We calculated outward shift of the neighbours, defect formation energy and maximum shift of a host atom for 7 point defects in crystals that contain zinc with PBEsol, using GPAW 26.7.0. The table gives the results.

| crystal | crystal structure | defect | mean outward shift of neighbours (Å) | defect formation energy (eV) | max. shift of a host atom (Å) |
|---|---|---|---|---|---|
| ZnS | P6_3mc | S vacancy (site 3 of 3), cell of 35 atoms | −0.33 | 2.09 | 0.5 |
| MgZn2S3 | I-4m2 | S vacancy (next to 4 Zn), cell of 29 atoms | −0.25 | 3.82 | 0.5 |
| Zn5CdS6 | P3m1 | Zn vacancy (site 2 of 5), cell of 35 atoms | −0.09 | 4.01 | 0.3 |
| CdZnS2 | P3m1 | Zn vacancy (site 1 of 3), cell of 35 atoms | −0.01 | 4.09 | 0.3 |
| Zn2In2S5 | – | Zn vacancy (site 2 of 2), sheet, cell of 35 atoms | −0.11 | 0.99 | 0.3 |
| ZnCd5Te6 | P31m | Zn-on-Cd antisite (site 2 of 2), cell of 36 atoms | −0.14 | 0.08 | 0.1 |
| Li6ZnCl8 | Fm-3m | Cl vacancy (6-fold site), cell of 29 atoms | −0.02 | 4.62 | 0.0 |

The largest outward shift of the neighbours is found for the Zn vacancy in CdZnS2 and the smallest outward shift of the neighbours for the S vacancy in ZnS, at −0.01 Å and −0.33 Å. The defect formation energy and the outward shift of the neighbours largely follow each other: a higher defect formation energy usually comes with a larger outward shift of the neighbours. Against this tendency, the S vacancy in ZnS has a higher defect formation energy than the Zn-on-Cd antisite in ZnCd5Te6 (2.09 eV against 0.08 eV) and still a smaller outward shift of the neighbours (−0.33 Å against −0.14 Å).

Only neutral defects are considered. Atoms are exchanged with the pure elements.